Listed below are the density of states near the Fermi level, surface energy and mean nearest-neighbour distance of 7 films that contain tungsten, as calculated with PBE in CP2K.

```
crystal	crystal structure	film	DOS within 0.2 eV of the Fermi level (states/eV per atom)	surface energy (J/m²)	mean nearest-neighbour distance (Å)
NbW2(001)	I4/mmm	19.4 Å	1.03	4.437	2.73
WN(10-10)	NiAs type	7.3 Å	0.44	1.085	2.13
WSiGe(001)	Cmcm	4.6 Å	0.80	1.807	2.54
WMo2(010)	Fmmm	6.7 Å	0.94	3.024	2.68
TaAgW3(010)	Cm	6.8 Å	0.86	2.524	2.68
W3Mo2Si10(001)	Fmmm	11.4 Å	0.46	2.355	2.55
WO2(110)	P4_2/mnm	10.5 Å	0.36	1.682	1.95
```

At the top end of the surface energy range stands NbW2(001) with 4.437 J/m². The bottom end is WN(10-10) with 1.085 J/m². Sorting by surface energy brings out a trend: the mean nearest-neighbour distance is mostly larger where the surface energy is higher, even if not in every case. One exception is WO2(110): its surface energy is higher than that of WN(10-10) (1.682 J/m² against 1.085 J/m²), yet its mean nearest-neighbour distance is smaller, at 1.95 Å against 2.13 Å.